**Table of density of states near the Fermi level, change in volume per atom and distance to the site's neighbours for tantalum-doped crystals**

For 12 tantalum-doped crystals, we calculated the density of states near the Fermi level, change in volume per atom and distance to the site's neighbours with PBEsol, using the unnamed code, and collect the results in the following table.

| crystal | crystal structure | defect | DOS within 0.4 eV of the Fermi level (states/eV per atom) | change in volume (%) | mean distance to neighbours (Å) |
|---|---|---|---|---|---|
| YB6 | Pm-3m | Ta-doped, cell of 28 atoms | 0.18 | −0.025 | 3.04 |
| TiAl3 | I4/mmm | Ta-doped, cell of 36 atoms | 0.42 | 0.012 | 2.82 |
| W | bcc | Ta-doped, cell of 32 atoms | 0.51 | 0.311 | 2.75 |
| TiSi2 | Cmcm | Ta-doped, cell of 30 atoms | 0.31 | 0.471 | 2.68 |
| Ti3PtSi4 | Pm | Ta-doped, cell of 32 atoms | 0.61 | 0.317 | 2.64 |
| HfCu2P2 | P-3m1 | Ta-doped, cell of 30 atoms | 0.22 | −0.856 | 2.60 |
| Ni | fcc | Ta-doped, cell of 27 atoms | 1.45 | 2.278 | 2.49 |
| MoP | WC type | Ta-doped, cell of 36 atoms | 0.41 | 0.520 | 2.47 |
| ZrN | rock salt | Ta-doped, cell of 54 atoms | 0.32 | −0.493 | 2.23 |
| ZrHfN2 | P-6m2 | Ta-doped, cell of 36 atoms | 0.25 | −0.736 | 2.22 |
| Zr4HfN4 | I4/m | Ta-doped, cell of 36 atoms | 0.39 | −0.699 | 2.21 |
| VMoN2 | P-6m2 | Ta-doped, cell of 36 atoms | 0.45 | 1.469 | 2.12 |

Looking down the table, one sees that the density of states near the Fermi level mostly follows the change in volume per atom: crystals with a larger change in volume per atom usually have a higher density of states near the Fermi level. The trend does not hold for Ta-doped TiSi2 and Ta-doped TiAl3. Although Ta-doped TiSi2 has the larger change in volume per atom of the two (0.471 % against 0.012 %), its density of states near the Fermi level is lower than that of Ta-doped TiAl3 (0.31 states/eV per atom against 0.42 states/eV per atom). Of all entries, Ta-doped Ni shows the highest density of states near the Fermi level, at 1.45 states/eV per atom, while Ta-doped YB6 shows the lowest density of states near the Fermi level, at 0.18 states/eV per atom.